Listed below are the gap between filled and empty levels and defect formation energy of 8 point defects in crystals that contain aluminium. All values were calculated with PBE using Quantum ESPRESSO.

| crystal | crystal structure | defect | gap between filled and empty levels (eV) | defect formation energy (eV) |
|---|---|---|---|---|
| AlGaO3 | Cm | Al-on-Ga antisite (6-fold site), cell of 30 atoms | 3.09 | -3.0 |
| AlInO3 | R32 | Al-on-In antisite, cell of 40 atoms | 2.30 | -3.3 |
| AlGa2InO6 | Cm | Al-on-Ga antisite (4-fold site), cell of 30 atoms | 1.72 | -2.5 |
| GaAlP2 | P-4m2 | Al-on-Ga antisite, cell of 32 atoms | 1.65 | -0.4 |
| Y2ScAlN4 | R-3m | N vacancy (next to 3 Sc and 3 Y), cell of 31 atoms | 0.00 | 3.6 |
| AlGaIn2O6 | P-6m2 | In vacancy, cell of 29 atoms | 0.00 | 8.4 |
| AlGa6InN8 | P-42m | Ga vacancy (site 1 of 3), cell of 31 atoms | 0.00 | 6.8 |
| Al6GaAs6P | Imm2 | Ga interstitial, cell of 29 atoms | 0.00 | 2.6 |

Where the defect formation energy is higher, the gap between filled and empty levels is usually smaller. An exception is the Al-on-Ga antisite in AlGaO3: its defect formation energy is higher than that of the Al-on-In antisite in AlInO3 (-3.0 eV against -3.3 eV), yet its gap between filled and empty levels is larger (3.09 eV against 2.30 eV). The energies listed are for neutral defects. Atoms are taken as exchanged with the pure elements.